## How crystals that contain selenium compare in Poisson's ratio, bulk modulus and density

This table gathers 12 crystals that contain selenium and gives the Poisson's ratio, bulk modulus and density of each, as PBE+D3(BJ) predicts them in VASP 6.6.1.

<table>
<tr><th>crystal</th><th>structure</th><th>Poisson's ratio</th><th>bulk modulus (GPa)</th><th>density (g/cm³)</th></tr>
<tr><td>Al4SeS3</td><td>P3m1</td><td>0.2497</td><td>33.9</td><td>2.7</td></tr>
<tr><td>SeS5</td><td>P1</td><td>0.2579</td><td>16.9</td><td>2.8</td></tr>
<tr><td>ZrSe2</td><td>P6_3/mmc</td><td>0.3289</td><td>39.4</td><td>5.6</td></tr>
<tr><td>Sb4TeSe3S2</td><td>Pm</td><td>0.2412</td><td>36.9</td><td>5.8</td></tr>
<tr><td>Cu2WSe2S2</td><td>Fmm2</td><td>0.2219</td><td>32.2</td><td>5.9</td></tr>
<tr><td>SbAsSe3</td><td>R3m</td><td>0.2291</td><td>43.3</td><td>6.0</td></tr>
<tr><td>Sb2Se3</td><td>R-3m</td><td>0.2351</td><td>41.5</td><td>6.1</td></tr>
<tr><td>HfSnSe3S</td><td>P3m1</td><td>0.2321</td><td>36.1</td><td>6.5</td></tr>
<tr><td>ZrHfSe4</td><td>P2/m</td><td>0.2039</td><td>36.7</td><td>6.7</td></tr>
<tr><td>Mo2Se3S</td><td>P-3m1</td><td>0.2036</td><td>57.4</td><td>6.7</td></tr>
<tr><td>WMoSeS3</td><td>P3m1</td><td>0.2016</td><td>62.6</td><td>7.0</td></tr>
<tr><td>WMoSe3S</td><td>P3m1</td><td>0.1983</td><td>59.0</td><td>7.9</td></tr>
</table>

The Poisson's ratio ranges from 0.1983 for WMoSe3S up to 0.3289 for ZrSe2. Crystals with a higher Poisson's ratio mostly have a lower density. Compare ZrSe2 with Al4SeS3. The Poisson's ratio is higher for ZrSe2, 0.3289 against 0.2497, and still the density of ZrSe2 is higher: 5.6 g/cm³ against 2.7 g/cm³. Among the crystals, 3 contain molybdenum. Their mean Poisson's ratio is 0.2012, against 0.2444 for all the others.